**A computational survey of band gaps in crystals that contain cadmium**

Using Quantum ESPRESSO at the PBE level, we have calculated the band gaps of 8 crystals that contain cadmium. The results are collected in the table below. Prior to these calculations, all structures were relaxed using PBEsol. The mean atomic mass is not a calculated quantity but follows directly from the chemical formula.

\begin{tabular}{lrrr}
\hline
crystal & structure & band gap (eV) & mean atomic mass (u) \\
\hline
Ti4AlCdC2 & P-6m2 & 0.000 & 44.4 \\
Cd2Re2O7 & Fd-3m & 0.000 & 64.5 \\
Cd2Hg6Te6SeS & R3m & 0.000 & 144.1 \\
CdHgS2 & R3m & 0.170 & 94.3 \\
Cd4HgSe5 & I-4 & 0.286 & 104.5 \\
Zn4CdSe5 & R3m & 0.898 & 76.9 \\
Ba2CdHgS4 & Pmn2\_1 & 1.455 & 89.5 \\
Mg3CdTe3Se & Pmm2 & 1.724 & 80.9 \\
\hline
\end{tabular}

Comparison of the mean atomic mass with the band gap reveals no consistent trend across these crystals. With PBE, computed band gaps usually fall below those obtained experimentally.